**Calculated Debye temperature, Poisson's ratio and elastic constant C13 for crystals that contain magnesium**

For 9 crystals that contain magnesium I calculated the Debye temperature, Poisson's ratio and elastic constant C13 with SevenNet-0, using SevenNet. The results are in the table below.

| crystal | elastic Debye temperature (K) | Poisson's ratio | C13 (GPa) |
|---|---|---|---|
| Mg2ZrSiO6 (R3) | 658 | 0.266 | 67 |
| MgSb2O6 (P-42_1m) | 526 | 0.286 | 101 |
| Mg5SeS4 (I4/mmm) | 429 | 0.289 | 52 |
| Mg2SeS (R-3m) | 376 | 0.301 | 43 |
| Mg4Zn4Se3S5 (R3m) | 302 | 0.324 | 36 |
| MgFeGe (P-62m) | 332 | 0.325 | 75 |
| MgZnSe2 (R3m) | 246 | 0.333 | 32 |
| Ba3Mg2CdB3O9F3 (R3) | 327 | 0.350 | 50 |
| MgCdO2 (P-4m2) | 343 | 0.366 | 93 |

Elastic constant C13 ranges from 32 GPa for MgZnSe2 up to 101 GPa for MgSb2O6. Sorting by elastic constant C13 puts the crystals roughly, but not exactly, in order of rising Debye temperature. MgFeGe does not fit the trend. Compared with Mg5SeS4, its elastic constant C13 is higher (75 GPa against 52 GPa), while its Debye temperature is lower (332 K against 429 K).